## Calculated change in volume per atom and substitution energy of nitrogen-doped crystals

Below are 9 nitrogen-doped crystals with their change in volume per atom and substitution energy. The values come from r2SCAN+D3(BJ)-ATM calculations run in the unnamed code.

| crystal | crystal structure | defect | change in volume (%) | substitution energy (eV) |
|---|---|---|---|---|
| AcH2 | fluorite | N-doped, cell of 48 atoms | 0.9 | -1.107 |
| Na3InP2O8 | C2/m | N-doped, cell of 42 atoms | 0.7 | 5.008 |
| LiNbO2 | P6_3/mmc | N-doped, cell of 32 atoms | 0.7 | 3.240 |
| SnO2 | P4_2/mnm | N-doped, cell of 48 atoms | 0.5 | 4.585 |
| ThO2 | I4/mmm | N-doped, −2% biaxial strain in the (001) plane, cell of 24 atoms | 0.5 | 6.028 |
| Sr2Cu3O5 | Cmmm | N-doped, cell of 40 atoms | 0.1 | 3.710 |
| V2AlC | P6_3/mmc | N-doped, cell of 32 atoms | -0.3 | -1.295 |
| W2SeS3 | P3m1 | N-doped, cell of 24 atoms | -1.5 | 1.688 |
| PdS | P4_2/m | N-doped, cell of 32 atoms | -2.3 | 3.599 |

The change in volume per atom ranges from -2.3 % for N-doped PdS to 0.9 % for N-doped AcH2. Sorted by change in volume per atom, the crystals show no orderly pattern in their substitution energies. Crystals that contain oxygen, 5 in all, average 0.5 % in change in volume per atom, against -0.8 % for the rest.